**The mean nearest-neighbour distance and density of crystals that contain carbon**

Below are calculated values of the mean nearest-neighbour distance and density for 19 crystals that contain carbon. The method is SevenNet-l3i5, and the program is SevenNet. The column with the mean atomic mass is not a computed result. It is derived from the formula.

\begin{tabular}{lrrrr}
\hline
crystal & structure & mean nearest-neighbour distance (Å) & mean atomic mass (u) & density (g/cm³) \\
\hline
Nb2WCN2 & Ima2 & 2.21 & 68.28 & 10.256 \\
Zr2NbWC4 & C2/m & 2.25 & 63.40 & 8.797 \\
NbW4MoC6 & Cm & 2.19 & 83.02 & 12.908 \\
Sn9C & I-4 & 2.57 & 108.04 & 5.756 \\
Hf3Ta3Al6C10 & P-3m1 & 2.11 & 61.83 & 8.836 \\
CuCSN & P6\_3mc & 1.48 & 30.41 & 2.885 \\
Si6SnC5 & P31m & 1.85 & 28.94 & 3.710 \\
Mn3In2Re3C2 & P4mm & 2.14 & 97.71 & 11.954 \\
NaC & I4\_1/acd & 1.94 & 17.50 & 1.600 \\
ZrTa4C5 & R-3m & 2.25 & 87.51 & 12.528 \\
TaNbCN & Imm2 & 2.25 & 74.97 & 10.927 \\
CsC8 & P6/mmm & 1.65 & 25.44 & 2.905 \\
WMoC2 & Pmm2 & 2.20 & 75.95 & 11.947 \\
Mg4GeC & P4/mmm & 2.50 & 30.31 & 2.884 \\
Nb2GaC & P6\_3/mmc & 2.36 & 66.89 & 7.527 \\
TaWC2 & P-6m2 & 2.22 & 97.20 & 14.677 \\
HfTiTa4Nb2C8 & P-1 & 2.22 & 77.00 & 11.283 \\
TaC & zinc blende & 2.09 & 96.48 & 11.335 \\
Cu3SeC & Pmmm & 2.11 & 56.32 & 6.667 \\
\hline
\end{tabular}

- In most cases, a higher mean atomic mass goes with a higher density.
- Compare Sn9C with WMoC2. The mean atomic mass is higher for Sn9C (108.04 u) than for WMoC2 (75.95 u). Still, the density of Sn9C is lower, at 5.756 g/cm³ against 11.947 g/cm³.
- Density is mean atomic mass divided by volume per atom. The atoms of Sn9C are heavier than those of WMoC2. But the volume per atom is 31.171 Å³ against 10.557 Å³. This is why Sn9C is less dense.
- The density ranges from 1.600 g/cm³ for NaC to 14.677 g/cm³ for TaWC2.